## Volume per atom and formation energy for a set of crystals of space group P3m1

For 7 crystals of space group P3m1, the volume per atom and formation energy were calculated in UPET 0.3.1 at the PET-OMat-S level and are listed below.

| crystal | volume per atom (Å³) | formation energy (eV/atom) |
|---|---|---|
| CuSbTe2 | 32.3 | 0.08 |
| Ga2In2SbAs3 | 28.4 | -0.18 |
| LiAlTe2 | 27.0 | -0.60 |
| Hf2Si3C5 | 12.7 | -0.12 |
| TiTaNbC3 | 11.0 | -0.71 |
| Nb4VRuN6 | 10.6 | -0.69 |
| AlGaB2N4 | 8.5 | -0.73 |

The largest volume per atom in the table belongs to CuSbTe2 (32.3 Å³), the smallest to AlGaB2N4 (8.5 Å³). By and large, formation energy increases along with volume per atom across these crystals. Compare Ga2In2SbAs3 with Hf2Si3C5. The volume per atom of Ga2In2SbAs3 is larger (28.4 Å³ against 12.7 Å³), yet its formation energy (-0.18 eV/atom) is lower than that of Hf2Si3C5 (-0.12 eV/atom).